Calculations with PBE in VASP provide the densities of states near the Fermi level of the 15 crystals that contain palladium compiled below. The crystal structures had been relaxed beforehand with PBEsol. The mean atomic mass requires no calculation, since it is fixed by the chemical formula.

```
crystal      structure  mean atomic mass (u)  DOS within 0.2 eV of the Fermi level (states/eV per atom)
Co3Pd3Si2Ge        P-6                    69                                                       0.90
Co2Pd4Si3         Amm2                    70                                                       0.59
BaPd2As2        I4/mmm                   100                                                       0.43
Pd3Ru3Si2Ge        P-6                    83                                                       0.89
LiAl2CuPd4        R-3m                    69                                                       0.41
NiPdSiGe        Pmc2_1                    66                                                       0.26
CoPdSi            Amm2                    64                                                       0.73
Mn2FePd4Pt        Pmm2                    98                                                       0.81
Pd4SiGe          P-6m2                    88                                                       0.48
LaPd2Ge2        I4/mmm                    99                                                       0.55
PdRu5SiGe2        Amm2                    87                                                       0.84
Fe2Co3Pd3        P-4m2                    76                                                       0.72
NiAu2PdSn4       P-3m1                   129                                                       0.41
Ti3PdSi4            Pm                    45                                                       0.67
NiPdSiGe        Pmn2_1                    66                                                       0.30
```

The density of states near the Fermi level ranges from 0.26 states/eV per atom for NiPdSiGe (Pmc2_1) to 0.90 states/eV per atom for Co3Pd3Si2Ge. The table reveals no consistent connection between density of states near the Fermi level and mean atomic mass. Separating the 3 crystals that contain nickel from the others gives mean density of states near the Fermi level values of 0.32 states/eV per atom and 0.67 states/eV per atom, respectively.